Table of density and volume per atom for elemental crystals

Here we collect the density and volume per atom of 19 elemental crystals. The values come from calculations with LDA, run in VASP 6.6.1.

| crystal | density (g/cm³) | volume per atom (Å³) |
|---|---|---|
| Sr (I4_1/amd) | 3.04 | 47.8 |
| Ca (hcp) | 1.74 | 38.3 |
| Ge (Cmmm) | 6.63 | 18.2 |
| Ta (bcc) | 17.35 | 17.3 |
| Ti (P-1) | 5.01 | 15.9 |
| As (Cmce) | 5.92 | 21.0 |
| Si (P1) | 2.48 | 18.8 |
| B (P4/mmm) | 2.19 | 8.2 |
| B (fcc) | 3.15 | 5.7 |
| Ru (diamond) | 8.70 | 19.3 |
| Sb (Pmma) | 7.17 | 28.2 |
| Y (diamond) | 4.12 | 35.9 |
| Re (P-1) | 21.49 | 14.4 |
| Ni (Fddd) | 9.61 | 10.1 |
| F (fcc) | 3.77 | 8.4 |
| La (fcc) | 7.24 | 31.9 |
| Cr (P6/mmm) | 7.78 | 11.1 |
| Au (Cmcm) | 19.61 | 16.7 |
| Ta (P-42_1m) | 16.99 | 17.7 |

The volume per atom and the density show no clear relation in this table. The density of a crystal follows from two numbers. These are the mean atomic mass and the volume per atom. Dividing the first by the second and multiplying by 1.6605 gives g/cm³, for mass in u and volume in Å³.